**Lanthanum-doped crystals: change in volume per atom and distance to the site's neighbours**

For 14 lanthanum-doped crystals, change in volume per atom and distance to the site's neighbours were computed at the PBEsol level using the unnamed code and are summarized in the table.

```
crystal,crystal structure,defect,change in volume (%),mean distance to neighbours (Å)
BaCuSi2P3,P2_1/m,"La-doped, cell of 42 atoms",-2.877,3.2208
BaMoO3,cubic perovskite,"La-doped, cell of 40 atoms",-0.393,2.7671
SrTaNO2,C2/m,"La-doped, cell of 40 atoms",-0.254,2.8062
Th3Y,Cu3Au type,"La-doped, cell of 32 atoms",0.287,3.5427
Ce2ZrS6,P-3m1,"La-doped, cell of 36 atoms",0.682,2.9059
YN,rock salt,"La-doped, cell of 54 atoms",1.011,2.5103
YSi2,I4_1/amd,"La-doped, cell of 30 atoms",1.205,3.1062
Gd2O3,P-3m1,"La-doped, cell of 30 atoms",1.252,2.4673
YB4,P4/mbm,"La-doped, cell of 40 atoms",1.291,2.8343
ZrSiC2,P6_3mc,"La-doped, cell of 32 atoms",1.971,2.3394
YC2,I4/mmm,"La-doped, cell of 24 atoms",2.816,2.6920
Mg2Zn5O7,R3m,"La-doped, cell of 42 atoms",3.611,2.2544
ZrO2,rutile,"La-doped, cell of 24 atoms",4.426,2.3323
VO2,P4_2/mnm,"La-doped, cell of 24 atoms",10.921,2.3081
```

Crystals with a larger distance to the site's neighbours tend to have a smaller change in volume per atom. La-doped YSi2 deviates from this trend: its distance to the site's neighbours (3.1062 Å) exceeds that of La-doped BaMoO3 (2.7671 Å), yet its change in volume per atom (1.205 %) is larger than that of La-doped BaMoO3 (−0.393 %).